## Calculated formation energy, lattice parameter b and bulk modulus of crystals of space group Immm that contain nitrogen

Here we compare 17 crystals of space group Immm that contain nitrogen. For each, the table gives the formation energy, lattice parameter b and bulk modulus. These were calculated with PET-OMAD-S, using UPET 0.3.1.

| crystal | formation energy (eV/atom) | b (Å) | bulk modulus (GPa) |
|---|---|---|---|
| ScHf2N3 | -2.06 | 4.4768 | 235 |
| Sc4AlN5 | -1.89 | 4.4336 | 210 |
| Sc5In2N7 | -1.42 | 4.5316 | 193 |
| ZrHf4N5 | -1.95 | 4.5075 | 261 |
| ZrTi2N3 | -1.92 | 4.3464 | 258 |
| Y2InN3 | -1.19 | 4.8396 | 161 |
| Zr3Hf2C2N3 | -1.62 | 4.5701 | 232 |
| Ti3CN2 | -1.67 | 4.2242 | 274 |
| HfTi2N3 | -1.94 | 4.3168 | 255 |
| ScTi2N3 | -2.01 | 4.2841 | 225 |
| Zr2Ti2NbN5 | -1.77 | 4.4027 | 258 |
| Ti2Nb3CN4 | -1.36 | 4.3088 | 279 |
| Nb5C2N3 | -0.99 | 4.3861 | 291 |
| YSc2In2N5 | -1.10 | 4.6807 | 180 |
| Zr2TiN3 | -1.92 | 4.4641 | 242 |
| Hf2Ti5N7 | -1.93 | 4.3089 | 255 |
| Ti4NbN5 | -1.81 | 4.2431 | 274 |

The range of the lattice parameter b runs from 4.2242 Å for Ti3CN2 to 4.8396 Å for Y2InN3. Crystals with a larger lattice parameter b mostly have a lower bulk modulus. This is a tendency, not a strict rule. ZrHf4N5 and ScTi2N3 do not fit the tendency. ZrHf4N5 has a larger lattice parameter b (4.5075 Å, against 4.2841 Å for ScTi2N3). Its bulk modulus is higher all the same (261 GPa, against 225 GPa).